# A comparison of longitudinal speed of sound and transverse speed of sound in crystals of four elements

For each of 11 crystals of four elements, the longitudinal speed of sound and transverse speed of sound given in the table were obtained from SevenNet-l3i5 calculations carried out with SevenNet.

| crystal | structure | longitudinal speed of sound (km/s) | transverse speed of sound (km/s) |
|---|---|---|---|
| CsRbTiCl6 | F-43m | 2.31 | 1.208 |
| Ba3PbS2O10 | Cm | 2.99 | 1.325 |
| ZnSn2PbO4 | I4mm | 2.95 | 1.509 |
| Al3NiPtRu | P4mm | 5.08 | 2.110 |
| Al3InSb2As2 | Pmm2 | 4.33 | 2.174 |
| Al4CoNi2Cu | Pmmm | 6.07 | 2.746 |
| Sr2HfRuO6 | C2/m | 5.88 | 2.808 |
| Hf2Ti2VN5 | Imm2 | 6.67 | 3.457 |
| Mg2MnZnO4 | P4mm | 6.84 | 3.720 |
| LuAl4In3O12 | R3 | 6.64 | 3.758 |
| Ba2ZrTiO6 | Fm-3m | 6.83 | 3.913 |

A positive relation between longitudinal speed of sound and transverse speed of sound is apparent. Crystals whose longitudinal speed of sound is higher generally have a higher transverse speed of sound, though not in every case. Ba3PbS2O10 and ZnSn2PbO4 go against this tendency. Ba3PbS2O10 has the higher longitudinal speed of sound of the two (2.99 km/s against 2.95 km/s). Yet its transverse speed of sound is lower: 1.325 km/s against 1.509 km/s. The highest longitudinal speed of sound in the table belongs to Mg2MnZnO4, with 6.84 km/s. At the other end of the range lies CsRbTiCl6, with 2.31 km/s. These calculations do not indicate whether each crystal can be produced. Some of the crystals considered exist only on paper.